The table below lists outward shift of the neighbours and maximum shift of a host atom for 8 chromium vacancies, all calculated with SevenNet-l3i5 in SevenNet.

```
crystal	crystal structure	defect	mean outward shift of neighbours (Å)	max. shift of a host atom (Å)
CrO2	P4_2/mnm	Cr vacancy, cell of 23 atoms	0.137	0.211
ZrCr2	cubic Laves	Cr vacancy, cell of 23 atoms	0.006	0.056
TiCrC2	R-3m	Cr vacancy, cell of 27 atoms	0.069	0.209
Cr2FeS4	spinel	Cr vacancy, cell of 27 atoms	0.117	0.133
Cr3MoB4	Amm2	Cr vacancy (site 2 of 2), cell of 23 atoms	0.000	0.035
Cr2CoO4	spinel	Cr vacancy, cell of 27 atoms	0.208	0.263
Cr2Se3	R-3	Cr vacancy (site 1 of 3), cell of 29 atoms	-0.018	0.121
Cr3AlCl4O4	–	Cr vacancy (6-fold site), sheet, cell of 23 atoms	0.135	0.237
```

- As a rule, crystals with a larger outward shift of the neighbours here also have a larger maximum shift of a host atom, though not every pair follows it.
- Look at the Cr vacancy in CrO2 and the Cr vacancy in Cr3AlCl4O4 to see that the rule is not strict: the Cr vacancy in CrO2 has a larger outward shift of the neighbours (0.137 Å against 0.135 Å), but a smaller maximum shift of a host atom (0.211 Å against 0.237 Å).
- Of all entries, the Cr vacancy in Cr2CoO4 has the largest outward shift of the neighbours, at 0.208 Å, and the Cr vacancy in Cr2Se3 the smallest, at -0.018 Å.